For 7 crystals of space group P1, the minimum direct gaps below were calculated with r2SCAN using the unnamed plane-wave code. All calculations use structures relaxed earlier with PBE. Mean atomic masses follow from the formulas, not from the calculations.

| crystal | minimum direct gap (eV) | mean atomic mass (u) |
|---|---|---|
| Sc2Al3CuO8 | 2.477 | 25.89 |
| Na3LiFe4O8 | 2.600 | 26.71 |
| Mg2Zn2Si4P3N5 | 2.261 | 28.42 |
| Al3Ga2CuO8 | 0.836 | 29.42 |
| ScAlGa6O12 | 3.316 | 34.11 |
| Y2AlGa2InN6 | 2.603 | 45.26 |
| Na3LiFe4Se8 | 1.131 | 58.19 |

The mean atomic mass and the minimum direct gap show no clear relation in this table.